## Mean nearest-neighbour distance and band gap for crystals that contain scandium

This page collects calculated mean nearest-neighbour distance and band gap for 10 crystals that contain scandium. The calculations used r2SCAN as implemented in VASP.

| crystal | structure | mean nearest-neighbour distance (Å) | band gap (eV) |
|---|---|---|---|
| Sr3Sc3In2C2 | P-4m2 | 2.62 | 0.00 |
| Sc2GeS4 | I4/mmm | 2.57 | 0.00 |
| Sc2GaB3Sb6 | P3m1 | 2.43 | 0.00 |
| Ba2ScRuO6 | Fm-3m | 2.16 | 0.65 |
| ScInO3 | P3m1 | 2.12 | 2.74 |
| Sc3Al2N5 | I4/mmm | 2.11 | 0.70 |
| ScGaN2 | P4/nmm | 2.06 | 0.83 |
| Sc3In4BN8 | P3m1 | 2.02 | 0.66 |
| ScAlIn2O6 | P-6m2 | 2.00 | 2.82 |
| Sc5BN6 | R32 | 1.87 | 2.04 |

The band gap and the mean nearest-neighbour distance tend to move in opposite directions: where the band gap is larger, the mean nearest-neighbour distance is usually smaller. An exception appears with ScInO3, whose band gap of 2.74 eV exceeds that of Sc3In4BN8 (0.66 eV). Its mean nearest-neighbour distance, 2.12 Å, is nevertheless larger than that of Sc3In4BN8, 2.02 Å. The largest mean nearest-neighbour distance in the table belongs to Sr3Sc3In2C2 (2.62 Å), the smallest to Sc5BN6 (1.87 Å).